**A table of formation energy and volume per atom for crystals that contain lanthanum**

What follows is a table of 15 crystals that contain lanthanum with their formation energy and volume per atom, each value calculated with WC in SIESTA 5.4.2.

| crystal | formation energy (eV/atom) | volume per atom (Å³) |
|---|---|---|
| La3TiAl2O9 (Cmmm) | -3.4152 | 11.28 |
| LaPb3 (Cu3Au type) | -0.4762 | 29.56 |
| La2AuO4 (I4/mmm) | -2.6484 | 15.11 |
| LaTiO3 (R-3c) | -3.4487 | 12.07 |
| LaTaPb2O6 (P4/mmm) | -2.1171 | 15.96 |
| LaZn2AlAs (P4/nmm) | -0.4530 | 19.94 |
| LaZn (CsCl type) | -0.2053 | 25.02 |
| KLaSn2O6 (P4/mmm) | -2.1886 | 13.75 |
| La8Sn5Pb (I-4) | -0.7589 | 32.82 |
| KLaO2 (R-3m) | -2.8096 | 18.28 |
| La2TiRuO6 (P4/mmm) | -2.9344 | 12.10 |
| La2GePbO6 (P4/mmm) | -1.9348 | 14.50 |
| BaLaSi4 (P2/m) | -0.5503 | 22.86 |
| La2NiSiS6 (P4/mmm) | -1.2742 | 18.98 |
| Ca2LaGeP (P4mm) | -0.4841 | 31.58 |

- No crystal in the table has a volume per atom above that of La8Sn5Pb, which is 32.82 Å³, or below that of La3TiAl2O9, which is 11.28 Å³.
- The formation energy and the volume per atom broadly go together here, so that a higher formation energy usually comes with a larger volume per atom.
- Not every pair fits, though. LaZn2AlAs has a formation energy of -0.4530 eV/atom and La8Sn5Pb one of -0.7589 eV/atom, so LaZn2AlAs is the one with the higher formation energy, and still its volume per atom of 19.94 Å³ is smaller than the 32.82 Å³ of La8Sn5Pb.
- Among the crystals that contain oxygen, of which there are 8, the mean volume per atom comes to 14.13 Å³. The other crystals have a mean of 25.82 Å³.